## Calculated Poisson's ratio, formation energy, shear modulus and elastic constant C13 of crystals of space group P-62m

Listed below are 7 crystals of space group P-62m with their Poisson's ratio, formation energy, shear modulus and elastic constant C13. All values were calculated with SevenNet-0, using SevenNet 0.13.0.

```
crystal     Poisson's ratio  formation energy (eV/atom)  shear modulus (GPa)  C13 (GPa)
ThRb2F6               0.318                      -3.575                17.12       20.5
ThCs2F6               0.328                      -3.559                15.65       18.1
Zr10Al3As3            0.384                      -0.708                26.34       76.2
ThNa2F6               0.319                      -3.534                20.61       28.0
Ru6Si2B               0.461                      -0.347                16.85      230.0
Lu3Sc5Te              0.396                      -0.305                13.24       46.5
ThK2F6                0.318                      -3.598                17.35       20.5
```

Of the crystals listed, Ru6Si2B has the highest elastic constant C13 (230.0 GPa). The lowest belongs to ThCs2F6 (18.1 GPa). On the whole, the elastic constant C13 is higher where the formation energy is higher. Not every pair follows the tendency. ThCs2F6 has a higher formation energy than ThK2F6 (-3.559 eV/atom and -3.598 eV/atom), but its elastic constant C13 is lower (18.1 GPa and 20.5 GPa). The 4 crystals that contain fluorine have a mean elastic constant C13 of 21.8 GPa. The others average 117.6 GPa.